### Computed density, mean nearest-neighbour distance and maximum zone-centre phonon frequency without LO shift of crystals that contain potassium

The table lists the density, mean nearest-neighbour distance and maximum zone-centre phonon frequency without LO shift of 6 crystals that contain potassium. I calculated all values with revPBE in SIESTA 5.4.2.

```
crystal          density (g/cm³)  mean nearest-neighbour distance (Å)  max. phonon at Γ, no LO shift (cm⁻¹)
K3Sb (P6_3/mmc)              2.2                                3.605                                131.49
KBiS2 (R-3m)                 4.5                                2.999                                239.68
K3P (P6_3/mmc)               1.6                                3.356                                166.55
KLiTa2O6 (R3)                6.4                                2.028                                909.84
K3Bi (P6_3/mmc)              2.8                                3.667                                125.22
KNbO3 (R3m)                  4.3                                2.079                                591.23
```

In this set, K3Bi has the largest mean nearest-neighbour distance and KLiTa2O6 the smallest mean nearest-neighbour distance, with values of 3.667 Å and 2.028 Å. If I sort the table by rising maximum zone-centre phonon frequency without LO shift, the mean nearest-neighbour distance column comes out sorted in falling order, with no exceptions.